Below are 7 elemental crystals with their Poisson's ratio, volume per atom and bulk modulus. All values were calculated with RPBE using SIESTA.

| crystal | structure | Poisson's ratio | volume per atom (Å³) | bulk modulus (GPa) |
|---|---|---|---|---|
| C | diamond | 0.0683 | 5.84 | 416.90 |
| Ca | fcc | 0.3306 | 42.33 | 23.32 |
| Sn | diamond | 0.2418 | 38.41 | 32.11 |
| Si | diamond | 0.2035 | 20.85 | 86.46 |
| Mg | fcc | 0.2894 | 23.86 | 30.50 |
| Sc | bcc | 0.3773 | 25.66 | 50.84 |
| Ge | diamond | 0.2286 | 25.43 | 59.97 |

Of all entries, Sc has the highest Poisson's ratio, at 0.3773, and C the lowest, at 0.0683. As a rule, a higher bulk modulus goes with a lower Poisson's ratio, though not in every case. Compare Sc with Mg: bulk modulus 50.84 GPa against 30.50 GPa, Poisson's ratio 0.3773 against 0.2894. The bulk modulus of Sc is higher, yet its Poisson's ratio is higher. The mean Poisson's ratio is 0.1855 among the 4 crystals that have the diamond structure and 0.3324 among the rest.